For 10 point defects in crystals that contain sulfur, the defect formation energy and outward shift of the neighbours were obtained from MACE-MPA-0 calculations carried out in MACE, and the results are compiled below.

```
crystal	crystal structure	defect	defect formation energy (eV)	mean outward shift of neighbours (Å)
AgGaS2	I-42d	S vacancy, cell of 31 atoms	2.3	-0.7
Mg2Cd2SeS3	Cmmm	Se vacancy, −1% biaxial strain in the (010) plane, cell of 31 atoms	2.5	-0.3
GaInS2	–	S vacancy (next to 3 In), sheet, cell of 35 atoms	1.9	-0.2
Cd2SeS	P3m1	Cd vacancy (next to 3 S and 1 Se), cell of 31 atoms	2.6	-0.1
PdS	NiAs type	Pd vacancy, +2% biaxial strain in the (0001) plane, cell of 35 atoms	-0.1	0.0
Ga4TeSeS2	–	Te-on-Se antisite, sheet, cell of 32 atoms	0.6	0.1
MgAl2S4	Pnma	Mg vacancy, cell of 27 atoms	4.8	0.1
Zn4SeS3	P-43m	Se-on-S antisite, cell of 32 atoms	0.2	0.1
La2SO2	C2/m	O vacancy, +1.2% biaxial strain in the (10-10) plane, cell of 29 atoms	6.3	0.2
Hg3Te2S	P3m1	Hg-on-S antisite, cell of 24 atoms	1.0	0.3
```

With 6.3 eV, the defect formation energy of the O vacancy in La2SO2 is the highest in the set. The lowest defect formation energy, -0.1 eV, is calculated for the Pd vacancy in PdS. No clear relation between outward shift of the neighbours and defect formation energy is apparent in this set.

The defect energies are calculated for neutral defects, with atoms exchanged with the pure elements.